This table contains calculated band gap and mean nearest-neighbour distance for 13 crystals of two elements. Method: r2SCAN+rVV10. Code: the unnamed code. Mean atomic masses are derived from the formulas, not from the calculations.

```
crystal            mean atomic mass (u)  band gap (eV)  mean nearest-neighbour distance (Å)
InS (C2/m)                         73.4            1.4                                2.547
TaO (Pm-3m)                        98.5            0.0                                2.100
SeO2 (P2_12_12_1)                  37.0            3.8                                1.679
CrI3 (R-3)                        108.2            1.3                                2.728
MgO (rock salt)                    20.2            5.7                                2.098
CdCl2 (R-3m)                       61.1            4.1                                2.637
Al5Fe3 (P4/mmm)                    37.8            0.0                                2.435
V2O5 (Pmmn)                        26.0            2.0                                1.687
SnC (P6_3mc)                       65.4            1.1                                2.179
CdBi2 (I4/mmm)                    176.8            0.0                                3.305
RhSi (P2_13)                       65.5            0.0                                2.476
MoSe2 (CdI2 type)                  84.6            0.0                                2.545
AlP (wurtzite)                     29.0            2.3                                2.366
```

Within the table, the 4 crystals that contain oxygen show a mean band gap of 2.9 eV, compared with 1.1 eV for those that do not. The table shows a broad inverse relation between mean atomic mass and band gap: a higher mean atomic mass usually accompanies a smaller band gap. An exception is InS: its mean atomic mass is higher than that of Al5Fe3 (73.4 u against 37.8 u), yet its band gap is larger (1.4 eV against 0.0 eV).